None of the numbers below were measured. The ionisation energy, electron affinity and band gap of these 6 films with (110) faces were calculated with PBEsol in GPAW 26.7.0.

| crystal | crystal structure | film | ionisation energy (eV) | electron affinity (eV) | band gap (eV) |
|---|---|---|---|---|---|
| Si(110) | diamond | 9.6 Å, H-capped | 4.672 | 3.73 | 0.9 |
| KF(110) | rock salt | 20.6 Å | 5.642 | 0.82 | 4.8 |
| Ge(110) | diamond | 10.0 Å, H-capped | 4.341 | 3.68 | 0.7 |
| In5Sb3As2(110) | – | 12 Å, As at the surface | 4.653 | 4.20 | 0.4 |
| SiGe3(110) | C2/m | 11.4 Å, H-capped | 4.475 | 3.52 | 1.0 |
| ScN(110) | rock salt | 9.5 Å | 3.366 | 3.04 | 0.3 |

Look down the table and a trend appears: crystals whose ionisation energy is higher usually have a band gap that is larger. The trend does not hold for Si(110) and SiGe3(110). With 4.672 eV against 4.475 eV, Si(110) is the one whose ionisation energy is higher, but its band gap is smaller (0.9 eV against 1.0 eV). KF(110) has the largest band gap in the table, at 4.8 eV, and ScN(110) the smallest, at 0.3 eV.